Maximum zone-centre phonon frequency without LO shift, elastic constant C13, elastic constant C33 and density for a set of crystals of three elements

Table contents: maximum zone-centre phonon frequency without LO shift, elastic constant C13, elastic constant C33 and density of 18 crystals of three elements, from PET-MAD-S 1.6 calculations performed with UPET.

```
crystal	max. phonon at Γ, no LO shift (cm⁻¹)	C13 (GPa)	C33 (GPa)	density (g/cm³)
PtRhMo6 (P4/mmm)	213.96	213.7	255.2	11.9
TiNb2C3 (P-3m1)	584.55	152.8	408.0	6.8
ZrCuN2 (P3m1)	685.80	124.7	370.6	6.4
In5BN6 (P31m)	790.62	108.1	288.0	6.9
HfTaV4 (R-3m)	252.89	108.1	193.3	10.0
InPd4Ge (P-6m2)	231.25	94.0	214.6	10.7
Ta2Si3Ge (P4mm)	325.30	81.3	349.6	9.8
SrSiN2 (P4/nmm)	947.22	58.6	229.3	4.7
Al3Ga3Cd2 (P-4m2)	219.19	53.8	96.3	5.9
SrAgSi3 (I4mm)	350.50	51.7	123.3	4.7
CdZnS2 (R3m)	329.07	45.4	118.6	4.5
Lu2ScAl9 (P-3m1)	302.04	34.8	157.8	4.9
Hg5Se4S (R3m)	239.37	34.3	73.7	7.7
TlAuTe2 (I-4m2)	130.41	31.3	48.8	8.8
LiPbAs (P4_2/mmc)	544.84	25.0	44.9	5.7
ZnSiBi2 (R3m)	329.05	22.3	70.5	6.9
PdSnBr6 (R-3)	173.71	18.6	59.5	5.1
Pb2SbI (P4/mmm)	101.33	12.6	94.2	7.8
```

The data show a general trend of elastic constant C13 rising with elastic constant C33. For Pb2SbI and TlAuTe2 the trend does not hold: Pb2SbI has the higher elastic constant C33 (94.2 GPa, 48.8 GPa for TlAuTe2), and its elastic constant C13 of 12.6 GPa is lower than the 31.3 GPa of TlAuTe2. The elastic constant C13 ranges from 12.6 GPa for Pb2SbI to 213.7 GPa for PtRhMo6.